The table gives volume per atom and density of 17 crystals of two elements. These are calculated values, obtained with MEAM in LAMMPS. Unlike the other columns, mean atomic mass is not a calculated value. It is set by the formula.

```json
[
  {"crystal": "NiPt", "structure": "C2/m", "volume per atom (Å³)": 13.028, "density (g/cm³)": 16.2, "mean atomic mass (u)": 126.89},
  {"crystal": "Pd8Mo", "structure": "I4/mmm", "volume per atom (Å³)": 14.750, "density (g/cm³)": 11.8, "mean atomic mass (u)": 105.26},
  {"crystal": "CoPd", "structure": "P4/mmm", "volume per atom (Å³)": 12.919, "density (g/cm³)": 10.6, "mean atomic mass (u)": 82.68},
  {"crystal": "FePd", "structure": "R-3m", "volume per atom (Å³)": 13.685, "density (g/cm³)": 9.8, "mean atomic mass (u)": 81.13},
  {"crystal": "NiCu3", "structure": "Cu3Au type", "volume per atom (Å³)": 11.574, "density (g/cm³)": 8.9, "mean atomic mass (u)": 62.33},
  {"crystal": "CoNi", "structure": "P4/mmm", "volume per atom (Å³)": 11.014, "density (g/cm³)": 8.9, "mean atomic mass (u)": 58.81},
  {"crystal": "Co3Cu2", "structure": "P3m1", "volume per atom (Å³)": 11.436, "density (g/cm³)": 8.8, "mean atomic mass (u)": 60.78},
  {"crystal": "Co3Cu2", "structure": "Immm", "volume per atom (Å³)": 11.451, "density (g/cm³)": 8.8, "mean atomic mass (u)": 60.78},
  {"crystal": "FeCo", "structure": "P2/c", "volume per atom (Å³)": 11.390, "density (g/cm³)": 8.4, "mean atomic mass (u)": 57.39},
  {"crystal": "FeNi", "structure": "C2/m", "volume per atom (Å³)": 11.524, "density (g/cm³)": 8.3, "mean atomic mass (u)": 57.27},
  {"crystal": "Fe2Ni", "structure": "Cmmm", "volume per atom (Å³)": 11.658, "density (g/cm³)": 8.1, "mean atomic mass (u)": 56.79},
  {"crystal": "Ti3Co", "structure": "Cu3Au type", "volume per atom (Å³)": 14.880, "density (g/cm³)": 5.7, "mean atomic mass (u)": 50.63},
  {"crystal": "Al5Ni4", "structure": "I4/mmm", "volume per atom (Å³)": 12.841, "density (g/cm³)": 5.3, "mean atomic mass (u)": 41.08},
  {"crystal": "Al3Co", "structure": "P4/mmm", "volume per atom (Å³)": 14.093, "density (g/cm³)": 4.1, "mean atomic mass (u)": 34.97},
  {"crystal": "TiAl", "structure": "CsCl type", "volume per atom (Å³)": 16.899, "density (g/cm³)": 3.7, "mean atomic mass (u)": 37.42},
  {"crystal": "Mg2Al5", "structure": "I4/mmm", "volume per atom (Å³)": 18.332, "density (g/cm³)": 2.4, "mean atomic mass (u)": 26.22},
  {"crystal": "CaMg", "structure": "R-3m", "volume per atom (Å³)": 31.927, "density (g/cm³)": 1.7, "mean atomic mass (u)": 32.19}
]
```

The density of NiPt is the highest in the set (16.2 g/cm³). The density of CaMg is the lowest (1.7 g/cm³). Crystals with a higher density mostly have a higher mean atomic mass as well. CoNi and Co3Cu2 (P3m1) do not fit. With 8.9 g/cm³ against 8.8 g/cm³, CoNi has the higher density. Its mean atomic mass, 58.81 u, is nonetheless lower than that of Co3Cu2 (P3m1), 60.78 u. Mean atomic mass in u, divided by volume per atom in Å³, times 1.6605, gives the density in g/cm³. Mean density: 3.9 g/cm³ for the 4 crystals that contain aluminium, 8.9 g/cm³ for the rest.